The following table gives 7 films that contain nitrogen together with their electron affinity, ionisation energy and minimum direct gap, as obtained from LDA calculations run in CP2K. The structures themselves come from an earlier relaxation with PBEsol, not from the method used for the properties.

```
crystal,crystal structure,film,electron affinity (eV),ionisation energy (eV),minimum direct gap (eV)
In2AsN(11-20),R3m,5.8 Å,4.77,4.98,0.62
ZnGeN2(010),P2_1/c,15.9 Å,4.55,6.18,1.63
GaBSbN(11-20),R3m,3.5 Å,3.61,5.06,1.61
B4PN3(010),Cm,5.4 Å,3.41,5.93,2.52
ScAlGaN3(110),I4mm,6.5 Å,3.01,4.50,1.49
YScAlN3(11-20),P3m1,8.0 Å,2.84,3.47,0.89
YAlN2(11-20),R-3m,9.6 Å,2.26,3.57,1.53
```

Crystals with a higher ionisation energy tend to have a larger electron affinity as well, although the trend is not strict. Look at B4PN3(010) and In2AsN(11-20) to see that the rule is not strict: B4PN3(010) has a higher ionisation energy (5.93 eV against 4.98 eV), but a smaller electron affinity (3.41 eV against 4.77 eV). Although the ionisation energy is almost equal for In2AsN(11-20) (4.98 eV) and GaBSbN(11-20) (5.06 eV), their electron affinity differs clearly, 4.77 eV against 3.61 eV. Taking the mean electron affinity of the 3 crystals that contain aluminium gives 2.70 eV, and the same mean for all the others gives 4.08 eV. In2AsN(11-20) stands out with the largest electron affinity in the table (4.77 eV), while the smallest electron affinity belongs to YAlN2(11-20) (2.26 eV).